Here are 17 crystals of space group P-43m with their transverse speed of sound, entropy at 298 K and bulk modulus, all calculated with PET-OMAD-S in UPET.

```
crystal	transverse speed of sound (km/s)	entropy at 298 K (J/(K·mol of atoms))	bulk modulus (GPa)
Be4SeS3	4.49	17.0	87.53
Si7Sn	3.69	23.3	79.58
Zn3BeS4	3.21	25.7	80.02
Mg3ZnS4	2.78	27.3	60.31
MgZn3S4	2.78	28.8	70.29
Nb3VFe4Sb4	2.75	28.8	176.68
SiGe7	2.86	31.0	67.14
Zn3BeSe4	2.55	32.4	64.90
Ga4SbAs3	2.58	34.8	60.06
Zn3BeTe4	2.20	37.0	51.75
In4As3P	2.23	37.4	55.79
Al3Ga5Au4	1.38	37.8	91.61
Zn4Te3S	2.12	38.4	53.52
ZnCd3Se4	1.80	41.3	53.97
Mg4Ag4Bi3Sb	1.40	43.4	55.92
K7NaSe4	1.79	44.5	17.90
ZnCd3Te4	1.66	45.5	42.29
```

The entropy at 298 K is highest for ZnCd3Te4, at 45.5 J/(K·mol of atoms), and lowest for Be4SeS3, at 17.0 J/(K·mol of atoms). On the whole, the transverse speed of sound falls as the entropy at 298 K rises: where the entropy at 298 K is higher, the transverse speed of sound tends to be lower. Compare K7NaSe4 with Al3Ga5Au4. The entropy at 298 K is 44.5 J/(K·mol of atoms) for K7NaSe4 and 37.8 J/(K·mol of atoms) for Al3Ga5Au4. The transverse speed of sound is 1.79 km/s and 1.38 km/s. So K7NaSe4 has the higher entropy at 298 K and yet the higher transverse speed of sound.